Below we give the band gap and ionisation energy for 10 films that contain nitrogen, as calculated with r2SCAN in the unnamed code.

| crystal | crystal structure | film | band gap (eV) | ionisation energy (eV) |
|---|---|---|---|---|
| YAl2N3(100) | P2_1/m | 11.1 Å | 0.246 | 2.80 |
| YCN(010) | C2/m | 9.3 Å | 0.527 | 2.89 |
| ScGaN2(10-10) | R-3m | 4.5 Å | 0.229 | 3.02 |
| Sc3GaN4(100) | I4/mmm | 9.0 Å | 1.283 | 3.93 |
| ScAlN2(010) | Pna2_1 | 13.7 Å | 3.062 | 4.76 |
| SrN6(010) | Fddd | 14.4 Å | 3.848 | 5.82 |
| Sn3N4(0001) | P6_3/m | 8.7 Å | 0.330 | 5.91 |
| Al5GaN6(10-10) | P31m | 9.4 Å | 3.362 | 6.00 |
| HC2N3(110) | Cmc2_1 | 7.7 Å | 3.381 | 6.82 |
| H4NF(10-10) | P6_3mc | 7.5 Å | 6.408 | 7.07 |

Of all entries, H4NF(10-10) shows the largest band gap, at 6.408 eV, while ScGaN2(10-10) shows the smallest band gap, at 0.229 eV. The ionisation energy and the band gap follow a common trend: where the ionisation energy is higher, the band gap is usually larger too. Sn3N4(0001) and Sc3GaN4(100) illustrate a departure: the ionisation energy is 5.91 eV for Sn3N4(0001) and 3.93 eV for Sc3GaN4(100), but the band gap of Sn3N4(0001) (0.330 eV) is smaller than that of Sc3GaN4(100) (1.283 eV).